# Crystals of space group P4mm that contain antimony, calculated density, lattice parameter a and formation energy

7 crystals of space group P4mm that contain antimony. Columns: density, lattice parameter a and formation energy. Values calculated with PBEsol, run in CP2K 2026.2. The mean atomic mass needs no calculation and is given from the formula.

```
crystal	density (g/cm³)	a (Å)	formation energy (eV/atom)	mean atomic mass (u)
BaHfAg2Sb4	8.1	4.355	-0.344	127.3
BaNbAg2Sb4	7.6	4.346	-0.169	116.6
BaZrAg2Sb4	7.4	4.346	-0.425	116.4
BaPd2SbP	7.2	4.350	-0.664	100.6
BaTiAg2Sb4	7.2	4.355	-0.277	111.0
BaScAg2Sb4	7.0	4.426	-0.472	110.6
KSbSO2	3.8	3.876	-0.969	45.0
```

The largest lattice parameter a belongs to BaScAg2Sb4 (4.426 Å) and the smallest to KSbSO2 (3.876 Å). The table gives no clear link between formation energy and lattice parameter a. Replacing one element down its group does not move the lattice parameter a consistently: BaTiAg2Sb4 4.355 Å, BaZrAg2Sb4 4.346 Å, BaHfAg2Sb4 4.355 Å.

The results do not establish that all these crystals can be prepared. Several may exist only on paper.